**Minimum optical phonon frequency, elastic constant C12 and formation energy for a set of crystals that contain phosphorus**

All values in the table are calculated. They cover the minimum optical phonon frequency, elastic constant C12 and formation energy of 9 crystals that contain phosphorus and come from PET-OMAD-S runs in UPET 0.3.1.

| crystal | structure | min. optical phonon at Γ (cm⁻¹) | C12 (GPa) | formation energy (eV/atom) |
|---|---|---|---|---|
| CdSiSbP | R3m | 18 | 75 | 0.216 |
| BaCd2P2 | P-3m1 | 67 | 32 | -0.601 |
| AlIn4P5 | I-4 | 73 | 47 | -0.275 |
| Al4SbAs2P | I-42m | 84 | 49 | -0.370 |
| Mg2CuAsP | P3m1 | 111 | 56 | -0.362 |
| GaB2P3 | I-4m2 | 131 | 50 | -0.259 |
| TaNb2P3 | P-6m2 | 133 | 110 | -1.069 |
| B7PN6 | I-4m2 | 244 | 32 | -1.043 |
| LiMgP | half-Heusler | 305 | 25 | -0.767 |

On the whole, the minimum optical phonon frequency is lower where the formation energy is higher. Not every pair fits. GaB2P3 has a formation energy of -0.259 eV/atom and BaCd2P2 one of -0.601 eV/atom, yet the minimum optical phonon frequency of GaB2P3 (131 cm⁻¹) is higher than that of BaCd2P2 (67 cm⁻¹). The highest formation energy belongs to CdSiSbP (0.216 eV/atom), the lowest formation energy to TaNb2P3 (-1.069 eV/atom).